## Point defects in crystals that contain oxygen compared by defect formation energy and maximum shift of a host atom

What follows is a table of 20 point defects in crystals that contain oxygen, each given with its defect formation energy and maximum shift of a host atom. None of these figures was measured: they come from calculations with SevenNet-l3i5, carried out in SevenNet.

```
crystal     crystal structure                                               defect  defect formation energy (eV)  max. shift of a host atom (Å)
LaYO3                    P3m1            O vacancy (4-fold site), cell of 29 atoms                          6.52                          0.082
Ba2LaTaO6                 R-3                          O vacancy, cell of 29 atoms                          6.17                          0.337
LuTaO4                   P2/c                         Ta vacancy, cell of 23 atoms                         17.37                          0.522
Ba2ZrSnO6              P4/mmm           O vacancy (next to 2 Zr), cell of 29 atoms                          5.77                          0.201
MgZn4Cd3O8               P3m1  O vacancy (next to 3 Cd and 1 Zn), cell of 31 atoms                          2.38                          0.335
LuPO4                I4_1/amd                   P-on-Lu antisite, cell of 36 atoms                          9.45                          0.305
IrO2                 P4_2/mnm                     H interstitial, cell of 25 atoms                         -0.11                          0.243
ZrHf2TaO8                Amm2            O vacancy (site 2 of 6), cell of 23 atoms                          4.19                          0.324
Ba2HfNbO6              P4/mmm                     O interstitial, cell of 31 atoms                         -1.27                          1.111
ZnAl2O4                spinel                  Al-on-Zn antisite, cell of 28 atoms                         -0.50                          0.126
TiSi3O8                  Cmmm            O vacancy (site 3 of 3), cell of 23 atoms                          5.30                          0.273
HfSiGe2O8                Cmmm  O vacancy (next to 2 Ge and 1 Si), cell of 23 atoms                          3.54                          0.232
In2Ge2O7                Fd-3m            O vacancy (4-fold site), cell of 43 atoms                          4.35                          0.148
BaZrO3       cubic perovskite                  Ba-on-Zr antisite, cell of 35 atoms                          8.96                          1.564
ZnCdSn2O6                  R3           Sn vacancy (site 2 of 2), cell of 39 atoms                          9.25                          0.457
ZnIn4CdO8               F-43m                    Li interstitial, cell of 29 atoms                         -0.68                          0.309
PbSbBrO2                 I4mm                         Sb vacancy, cell of 24 atoms                          3.62                          0.531
BaSrNb2O6              P4/mmm            O vacancy (6-fold site), cell of 29 atoms                          5.91                          0.084
ZrHfTi2O8                C222  O vacancy (next to 2 Ti and 1 Zr), cell of 35 atoms                          4.47                          0.303
ScAlMgO4                  R3m                  Sc-on-Mg antisite, cell of 28 atoms                         -0.16                          0.110
```

The maximum shift of a host atom does not appear to follow the defect formation energy in any recognisable way here. These energies describe neutral defects, where atoms are exchanged with the pure elements.